**Calculated substitution energy, change in volume per atom and maximum gap near the Fermi level of silicon-doped crystals**

Listed here are 11 silicon-doped crystals with their substitution energy, change in volume per atom and maximum gap near the Fermi level, all calculated with r2SCAN+rVV10 using the unnamed code.

```json
[
  {"crystal": "Al2PbO4", "crystal structure": "Ama2", "defect": "Si-doped, cell of 42 atoms", "substitution energy (eV)": 2.0, "change in volume (%)": -0.58, "max. gap near the Fermi level (eV)": 4.19},
  {"crystal": "GaBO3", "crystal structure": "R-3c", "defect": "Si-doped, cell of 40 atoms", "substitution energy (eV)": 3.3, "change in volume (%)": 3.36, "max. gap near the Fermi level (eV)": 4.13},
  {"crystal": "ScAlGaInO6", "crystal structure": "R3", "defect": "Si-doped, cell of 40 atoms", "substitution energy (eV)": 3.3, "change in volume (%)": 0.13, "max. gap near the Fermi level (eV)": 3.60},
  {"crystal": "GaN", "crystal structure": "zinc blende", "defect": "Si-doped, cell of 54 atoms", "substitution energy (eV)": 0.2, "change in volume (%)": -0.01, "max. gap near the Fermi level (eV)": 2.17},
  {"crystal": "BN", "crystal structure": "P-6m2", "defect": "Si-doped, cell of 48 atoms", "substitution energy (eV)": 8.7, "change in volume (%)": 11.86, "max. gap near the Fermi level (eV)": 1.83},
  {"crystal": "ZnS", "crystal structure": "R3m", "defect": "Si-doped, cell of 30 atoms", "substitution energy (eV)": 3.3, "change in volume (%)": 0.55, "max. gap near the Fermi level (eV)": 1.49},
  {"crystal": "PbTiO3", "crystal structure": "P4mm", "defect": "Si-doped, cell of 40 atoms", "substitution energy (eV)": 0.9, "change in volume (%)": 1.17, "max. gap near the Fermi level (eV)": 1.45},
  {"crystal": "GeSe", "crystal structure": "Pnma", "defect": "Si-doped, cell of 32 atoms", "substitution energy (eV)": 0.5, "change in volume (%)": -0.41, "max. gap near the Fermi level (eV)": 0.97},
  {"crystal": "GeBi2Te4", "crystal structure": "R-3m", "defect": "Si-doped, cell of 28 atoms", "substitution energy (eV)": 1.3, "change in volume (%)": -2.74, "max. gap near the Fermi level (eV)": 0.51},
  {"crystal": "GaAlN2", "crystal structure": "P3m1", "defect": "Si-doped, cell of 48 atoms", "substitution energy (eV)": 7.0, "change in volume (%)": 3.36, "max. gap near the Fermi level (eV)": 0.31},
  {"crystal": "GeSb4Te7", "crystal structure": "P-3m1", "defect": "Si-doped, cell of 48 atoms", "substitution energy (eV)": 0.8, "change in volume (%)": -1.84, "max. gap near the Fermi level (eV)": 0.23}
]
```

The substitution energy ranges from 0.2 eV for Si-doped GaN to 8.7 eV for Si-doped BN. There is a general tendency for a larger change in volume per atom to be accompanied by a higher substitution energy. Si-doped GaN is an exception: its change in volume per atom is larger than that of Si-doped GeBi2Te4 (-0.01 % against -2.74 %), yet its substitution energy is lower (0.2 eV against 1.3 eV). The comparison of Si-doped PbTiO3 with Si-doped Al2PbO4 gives a further exception. The change in volume per atom is 1.17 % for Si-doped PbTiO3 and -0.58 % for Si-doped Al2PbO4, so Si-doped PbTiO3 has the larger change in volume per atom, yet its substitution energy of 0.9 eV is lower than the value of 2.0 eV for Si-doped Al2PbO4. The 3 crystals that contain nitrogen have a mean substitution energy of 5.3 eV, against 1.9 eV for the rest. The defects considered carry no charge, and their energies assume that atoms are exchanged with the pure elements.